# Point defects in crystals that contain osmium: distance to the site's neighbours and change in volume per atom

The following values are calculated, not measured: distance to the site's neighbours and change in volume per atom for 10 point defects in crystals that contain osmium, obtained with PBE in the unnamed code.

| crystal | crystal structure | defect | mean distance to neighbours (Å) | change in volume (%) |
|---|---|---|---|---|
| OsO3 | ReO3 type | N-doped, cell of 32 atoms | 1.825 | 0.103 |
| LaOs4As12 | Im-3 | P-doped, cell of 34 atoms | 2.469 | -0.701 |
| OsAsP | Pmn2_1 | Ge-doped, cell of 24 atoms | 2.517 | 0.298 |
| Ti2MnOs | Heusler | Zn-doped, cell of 32 atoms | 2.698 | 0.576 |
| Os | hcp | Co-doped, cell of 36 atoms | 2.706 | -0.618 |
| Al2Os | I4/mmm | Zn-doped, −1.6% biaxial strain in the (001) plane, cell of 48 atoms | 2.800 | 0.018 |
| ZrOs | CsCl type | 12.5% Co | 2.823 | -0.742 |
| Al13Os4 | C2/m | 3.85% Sn | 2.929 | 1.324 |
| Ba2NaOsO6 | Fm-3m | Rb-doped, cell of 40 atoms | 3.037 | 0.617 |
| HfOs2 | P6_3/mmc | Ta-doped, cell of 36 atoms | 3.070 | -0.390 |

The distance to the site's neighbours ranges from 1.825 Å for N-doped OsO3 to 3.070 Å for Ta-doped HfOs2. The distance to the site's neighbours and the change in volume per atom vary largely independently of each other in these data.